# The density and lattice parameter a of crystals with the zinc-blende structure

Calculations with PBE+D2 in Quantum ESPRESSO yield the density and lattice parameter a for 6 crystals with the zinc-blende structure. These values make up the table. The mean atomic mass in the table comes from the chemical formula, not from the calculations.

```
crystal,density (g/cm³),a (Å),mean atomic mass (u)
BP,3.014,4.52,21
SiC,3.229,4.35,20
BN,3.499,3.61,12
ZrSi,3.666,6.00,60
BAs,5.232,4.77,43
CuI,6.013,5.95,95
```

Crystals with a higher mean atomic mass tend to have a larger lattice parameter a as well. Compare CuI with ZrSi. The mean atomic mass is 95 u for CuI and 60 u for ZrSi. The lattice parameter a, however, is 5.95 Å for CuI and 6.00 Å for ZrSi, so it is smaller for CuI.